I calculated the effective electron mass, formation energy, volume per atom and minimum direct gap for 10 crystals of four elements with PBEsol, using VASP 6.6.1, and put the results in the table below.

```
crystal               electron mass (mₑ)  formation energy (eV/atom)  volume per atom (Å³)  minimum direct gap (eV)
CdBiS2Cl (Pnma)                      0.4                     -0.6703                23.236                     1.91
Mg6Te2Se3S (P3m1)                    0.2                     -1.0916                27.723                     1.50
RbLuAsI (R3m)                        0.7                     -1.2037                32.905                     1.99
Rb2Ge2Br3Cl3 (P-4m2)                 0.1                     -1.2690                29.982                     0.35
KSn2BiO6 (P4/mmm)                    0.3                     -1.5786                13.327                     2.53
Ca8Bi3AsO2 (Amm2)                    0.2                     -1.6218                25.075                     1.14
SiGeSn2O8 (P3m1)                     0.4                     -1.6317                23.198                     1.78
ScAlCu2O4 (P-6m2)                    0.6                     -2.2298                11.276                     2.12
Ba3ZrTi2O9 (P-3m1)                   0.6                     -3.2764                13.288                     2.25
Zr2HfTiO8 (P-4m2)                    1.2                     -3.4088                10.681                     2.32
```

At the top end for minimum direct gap is KSn2BiO6 with 2.53 eV. At the bottom is Rb2Ge2Br3Cl3 with 0.35 eV. Crystals with a larger volume per atom mostly have a smaller minimum direct gap, though not in every case. It doesn't hold for RbLuAsI and Ca8Bi3AsO2. With 32.905 Å³ against 25.075 Å³, RbLuAsI has the larger volume per atom of the two, yet its minimum direct gap (1.99 eV) is larger than that of Ca8Bi3AsO2 (1.14 eV). For the 6 crystals that contain oxygen, the mean minimum direct gap is 2.02 eV. For all the others it is 1.44 eV.